For 10 crystals that contain oxygen, the maximum atomic spin moment, formation energy and band gap on the k-point mesh were calculated with PBE+U, using VASP, and are summarised in the table. Zero stands for any gap under 0.1 eV.

| crystal | structure | max. spin moment of an atom (μB) | formation energy (eV/atom) | gap on the k-point mesh (eV) |
|---|---|---|---|---|
| Ni3Cu2SnO8 | P6_3mc | 1.62 | -1.213 | 0.00 |
| Sr3Ni10O17 | C2/m | 2.02 | -1.426 | 0.00 |
| Cs3RbFe2O5 | C2/c | 4.11 | -1.660 | 2.59 |
| GaInCo2O5 | P6_3/mmc | 2.71 | -1.766 | 0.95 |
| Mn7SbO12 | Cm | 4.04 | -1.922 | 0.00 |
| LiCoP2O7 | P1 | 3.16 | -2.371 | 1.25 |
| RbVSiO4 | Pna2_1 | 1.87 | -2.749 | 2.51 |
| Sr4Sc2Co2O9 | Fmmm | 2.52 | -2.912 | 2.59 |
| Rb3Ti7FeO17 | Cm | 4.29 | -3.137 | 2.13 |
| SrY2FeO5 | P4/mbm | 3.68 | -3.169 | 2.63 |

The formation energy is highest for Ni3Cu2SnO8, with -1.213 eV/atom, and lowest for SrY2FeO5, with -3.169 eV/atom. On the whole, the band gap on the k-point mesh is smaller where the formation energy is higher, although the tendency is not strict. The tendency does not hold for Cs3RbFe2O5 compared with LiCoP2O7. With formation energy values of -1.660 eV/atom and -2.371 eV/atom, their band gaps on the k-point mesh are 2.59 eV and 1.25 eV, so the band gap on the k-point mesh of Cs3RbFe2O5 is larger.